Table of crystals that contain nickel with Poisson's ratio, transverse speed of sound, density of states near the Fermi level and electron–phonon coupling constant

Here are 8 crystals that contain nickel with their Poisson's ratio, transverse speed of sound, density of states near the Fermi level and electron–phonon coupling constant. These values come from PBEsol calculations run in the unnamed plane-wave code.

```
crystal	Poisson's ratio	transverse speed of sound (km/s)	DOS within 0.2 eV of the Fermi level (states/eV per atom)	electron–phonon coupling λ
Al2NiCu (P4/mmm)	0.3038	3.40	0.2	0.24
Ta2Ni (I4/mcm)	0.3284	2.43	1.0	0.62
Zr3Al3NiCu2 (P-62m)	0.2659	3.50	0.5	0.40
NbAl5Ni4 (P4/mmm)	0.2969	3.62	0.4	0.27
Al3NiPt (P3m1)	0.2716	3.29	0.2	0.15
HfTi2NiSi4 (Pm)	0.3113	3.04	0.6	0.52
NiPdSi2 (Pmn2_1)	0.3236	3.19	0.3	0.29
NiRu5 (P-6m2)	0.2685	3.81	1.0	0.43
```

The mean density of states near the Fermi level is 0.3 states/eV per atom for the 4 crystals that contain aluminium and 0.7 states/eV per atom for all the others. There is a general tendency for the electron–phonon coupling constant to be larger when the density of states near the Fermi level is higher, but it is a tendency, not a strict rule. Compare NbAl5Ni4 with NiPdSi2. Although NbAl5Ni4 has the higher density of states near the Fermi level, 0.4 states/eV per atom against 0.3 states/eV per atom, its electron–phonon coupling constant of 0.27 is smaller than that of NiPdSi2, 0.29.